# Computed effective electron mass and band gap for crystals that contain chlorine

Listed below are the effective electron mass and band gap of 7 crystals that contain chlorine, as calculated with PBEsol+D3 in SIESTA. The calculations were carried out on structures that had already been relaxed with r2SCAN. No calculation is required for the mean atomic mass, which is determined by the formula.

| crystal | structure | mean atomic mass (u) | electron mass (mₑ) | band gap (eV) |
|---|---|---|---|---|
| RbKNaInCl6 | F-43m | 47.5 | 0.4 | 3.0 |
| RbKLiInCl6 | F-43m | 45.9 | 0.5 | 2.7 |
| Mg2Ge2N3Cl3 | R3 | 34.2 | 0.4 | 1.7 |
| Zn2Ge2N3Cl3 | R3 | 42.4 | 0.2 | 1.1 |
| RbKInAgCl6 | F-43m | 56.0 | 0.3 | 0.9 |
| CsRbTl2Cl6 | F-43m | 84.0 | 0.3 | 0.9 |
| Hg2Ge2N3Cl3 | R3 | 69.5 | 0.1 | 0.3 |

The effective electron mass is largest for RbKLiInCl6 (0.5 mₑ) and smallest for Hg2Ge2N3Cl3 (0.1 mₑ). In most cases, the band gap is larger where the effective electron mass is larger.

Counter to the trend, RbKInAgCl6 shows a band gap of 0.9 eV, which is smaller than the 1.1 eV found for Zn2Ge2N3Cl3, even though RbKInAgCl6 has the larger effective electron mass (0.3 mₑ against 0.2 mₑ). The 3 crystals that contain indium have a mean effective electron mass of 0.4 mₑ, compared with 0.2 mₑ for the remaining crystals.